Table: effective hole mass, mean nearest-neighbour distance, lattice parameter c and effective electron mass of crystals with the wurtzite structure

This table holds effective hole mass, mean nearest-neighbour distance, lattice parameter c and effective electron mass of 6 crystals with the wurtzite structure, each computed with TPSS using VASP.

```
crystal	hole mass (mₑ)	mean nearest-neighbour distance (Å)	c (Å)	electron mass (mₑ)
CdSe	0.2	2.683	7.13	0.1
ZnO	0.4	1.991	5.26	0.1
GeC	0.5	1.973	5.30	0.3
MgO	1.0	1.982	5.04	0.3
AlAs	0.3	2.469	6.62	0.3
AlSb	0.2	2.685	7.20	0.2
```

Where the mean nearest-neighbour distance is larger, the effective hole mass is smaller in most cases. The comparison between MgO and GeC breaks the pattern. The mean nearest-neighbour distance is 1.982 Å for MgO and 1.973 Å for GeC, but the effective hole mass of MgO, 1.0 mₑ, is larger than the 0.5 mₑ found for GeC. The mean nearest-neighbour distance spans 1.973 Å (GeC) to 2.685 Å (AlSb).